# Table of elastic constant C11, elastic constant C12, density and elastic constant C13 for crystals of space group I4/mmm that contain magnesium

All values in the table were calculated with PET-OMAD-S in UPET and give the elastic constant C11, elastic constant C12, density and elastic constant C13 of 8 crystals of space group I4/mmm that contain magnesium.

| crystal | C11 (GPa) | C12 (GPa) | density (g/cm³) | C13 (GPa) |
|---|---|---|---|---|
| Mg2HgO3 | 251.2 | 77.4 | 7.19 | 109.0 |
| BaMg2Si2 | 104.3 | 18.9 | 3.46 | 24.7 |
| MgPb2SeS2 | 87.2 | 51.8 | 6.69 | 19.9 |
| Mg2Sb | 77.5 | 22.0 | 4.08 | 33.5 |
| Rb2Mg5Sn3 | 47.7 | -1.0 | 3.64 | 17.4 |
| Cs2Mg5Sn3 | 47.3 | 1.8 | 4.02 | 15.5 |
| Na2Mg5Sn3 | 46.3 | 9.3 | 3.43 | 22.1 |
| Mg | 31.6 | 36.3 | 1.80 | 33.9 |

The crystals with a higher elastic constant C13 mostly also have a higher elastic constant C12. Against this tendency, BaMg2Si2 has a higher elastic constant C13 than MgPb2SeS2 (24.7 GPa and 19.9 GPa) and still a lower elastic constant C12 (18.9 GPa and 51.8 GPa). Mg2HgO3 has the highest elastic constant C13 in the table (109.0 GPa), and Cs2Mg5Sn3 has the lowest elastic constant C13 (15.5 GPa).